## Volume per atom, shear modulus and bulk modulus of crystals that contain tellurium

For 10 crystals that contain tellurium, the table gives the volume per atom, shear modulus and bulk modulus that WC calculations in SIESTA 5.4.2 yield.

```
crystal	volume per atom (Å³)	shear modulus (GPa)	bulk modulus (GPa)
Mg2HgTe2Se (P3m1)	31.9	12.2	41
Mg2TeSe (R3m)	30.3	12.8	41
Cu2HgSiTe4 (I-42m)	28.0	20.0	54
Na2YTe2F (Cmmm)	27.9	20.1	38
Hg4TeSe3 (Cmmm)	24.4	23.8	74
Zn6Te3Se2S (P31m)	24.5	24.4	66
Pb3Te2S (P-3m1)	31.1	28.5	50
Pb4TeSe3 (Cmmm)	30.2	30.7	53
GeTe (NiAs type)	27.1	31.0	56
ZrRuTe (half-Heusler)	20.8	64.8	154
```

The volume per atom and the bulk modulus tend to move in opposite directions: a larger volume per atom usually comes with a lower bulk modulus. Pb3Te2S runs against this tendency: its volume per atom is larger than that of Na2YTe2F (31.1 Å³ against 27.9 Å³), yet its bulk modulus is higher (50 GPa against 38 GPa). The smallest volume per atom belongs to ZrRuTe (20.8 Å³), the largest volume per atom to Mg2HgTe2Se (31.9 Å³).